The following table reports calculated minimum direct gaps for 16 crystals of space group R3m, obtained with PBE in FLEUR. The structures entering the calculations were taken from an earlier relaxation with PBEsol. The mean atomic mass is included for reference and is fixed by the formula, independent of the calculations.

```
crystal     mean atomic mass (u)  minimum direct gap (eV)
HgPb3Te4                  166.57                      0.7
Pb5Te2Se2S                148.12                      0.5
CdPb3Se3S                 125.37                      0.4
GeSnTeSe                   99.48                      0.2
CdHgS2                     94.28                      0.2
MgCdSe2                    73.66                      1.4
CuSbSeO                    70.07                      1.0
SiPbC2                     64.83                      0.8
NaSbSeO                    59.93                      1.8
HfSiC2                     57.65                      1.3
Ga4InP5                    54.86                      1.2
YCuSO                      50.13                      1.1
InGaZnO4                   44.85                      1.3
KNbO3                      36.00                      3.1
ZrSiC2                     35.83                      1.0
TiSiC2                     24.99                      1.4
```

- Along the series TiSiC2 1.4 eV, ZrSiC2 1.0 eV, HfSiC2 1.3 eV, in which a single element is replaced by the next member down its group, the minimum direct gap does not change monotonically.
- A higher mean atomic mass is, for most of the crystals, accompanied by a smaller minimum direct gap.
- For MgCdSe2 and ZrSiC2 the trend is reversed: MgCdSe2 has the higher mean atomic mass of the two (73.66 u against 35.83 u), while its minimum direct gap is larger (1.4 eV against 1.0 eV).
- The mean atomic mass of KNbO3 (36.00 u) is close to that of ZrSiC2 (35.83 u), while the minimum direct gap of KNbO3 (3.1 eV) departs clearly from that of ZrSiC2 (1.0 eV).
- Separating the 5 crystals that contain oxygen from the rest gives mean values of the minimum direct gap of 1.7 eV and 0.8 eV, respectively.